Table of mean nearest-neighbour distance and surface energy for films that contain vanadium

Using PBE in the unnamed code, we calculate the mean nearest-neighbour distance and surface energy for each of 8 films that contain vanadium. The table shows the values.

| crystal | crystal structure | film | mean nearest-neighbour distance (Å) | surface energy (J/m²) |
|---|---|---|---|---|
| VW2N3(010) | Amm2 | 7.1 Å | 2.08 | 2.1 |
| LiLaVO4(100) | P4/nmm | 3.8 Å | 1.93 | 0.7 |
| VO2(001) | rutile | 4.3 Å | 1.81 | 1.4 |
| Nb2V2CN3(010) | Cm | 6.1 Å | 1.97 | 2.2 |
| Li2VO3(010) | Cc | 8.5 Å | 1.83 | 0.8 |
| TiVO4(010) | Pmn2_1 | 7.4 Å | 1.82 | 0.4 |
| VNiPt(010) | Imm2 | 11.0 Å | 2.54 | 2.7 |
| Nb3VC2(11-20) | P3m1 | 4.6 Å | 2.06 | 2.9 |

The mean nearest-neighbour distance tends to rise with the surface energy: where the surface energy is higher, the mean nearest-neighbour distance is mostly larger too. VO2(001) and LiLaVO4(100) go against this tendency: VO2(001) has the higher surface energy (1.4 J/m² against 0.7 J/m²), yet its mean nearest-neighbour distance is smaller, 1.81 Å against 1.93 Å. VNiPt(010) has the largest mean nearest-neighbour distance in the table, 2.54 Å, and VO2(001) has the smallest mean nearest-neighbour distance, 1.81 Å.